The table lists the surface energy and electron affinity of 8 films with (110) faces. All values were calculated with r2SCAN in the unnamed code.

\begin{tabular}{lrrrr}
\hline
crystal & crystal structure & film & surface energy (J/m²) & electron affinity (eV) \\
\hline
NbP(110) & I4\_1md & 8.2 Å & 2.26 & 3.9 \\
LaNiBi(110) & half-Heusler & 7.0 Å & 0.97 & 3.5 \\
TiO2(110) & Pbcn & 7.0 Å & 1.00 & 4.5 \\
K2SiF6(110) & Fm-3m & 5.7 Å & 0.22 & 0.8 \\
ThBaTe4(110) & C2/m & 17.1 Å & 0.60 & 4.7 \\
ThCl4(110) & I4\_1/amd & 17.9 Å & 0.29 & 4.5 \\
LiH(110) & rock salt & 5.7 Å & 0.76 & 0.8 \\
CdSe(110) & rock salt & 4.0 Å & 0.41 & 4.2 \\
\hline
\end{tabular}

The electron affinity varies without a clear pattern as the surface energy changes.